For 7 hydrogen interstitials in crystals that contain germanium, the defect formation energy and maximum shift of a host atom were calculated with PET-MAD-S 1.6. The program used was UPET 0.3.1. The table below shows the results.

\begin{tabular}{lrrrr}
\hline
crystal & crystal structure & defect & defect formation energy (eV) & max. shift of a host atom (Å) \\
\hline
TaGe2 & P6\_222 & H interstitial, cell of 28 atoms & 0.9 & 0.21 \\
Ge3Sn & R3m & H interstitial, cell of 29 atoms & 0.9 & 0.44 \\
Ge4Te3S & Cm & H interstitial, cell of 33 atoms & 0.8 & 0.62 \\
Si4Ge3C & Amm2 & H interstitial, cell of 33 atoms & -0.7 & 1.00 \\
W4Si7Ge & Amm2 & H interstitial, cell of 37 atoms & 1.4 & 0.17 \\
Si5Ge7Sn2 & Imm2 & H interstitial, cell of 29 atoms & 1.5 & 0.28 \\
Si7Ge & Pm & H interstitial, cell of 33 atoms & 1.3 & 0.43 \\
\hline
\end{tabular}

The defect formation energy is highest for the H interstitial in Si5Ge7Sn2, at 1.5 eV, and lowest for the H interstitial in Si4Ge3C, at -0.7 eV. The table shows a tendency for the defect formation energy to decrease as the maximum shift of a host atom increases. Some crystals do not fit this tendency. Compare the H interstitial in Si7Ge and the H interstitial in TaGe2. The H interstitial in Si7Ge has the larger maximum shift of a host atom, 0.43 Å against 0.21 Å. Its defect formation energy, however, is higher: 1.3 eV against 0.9 eV. All defects here carry no charge. Their energies refer to atoms exchanged with the pure elements.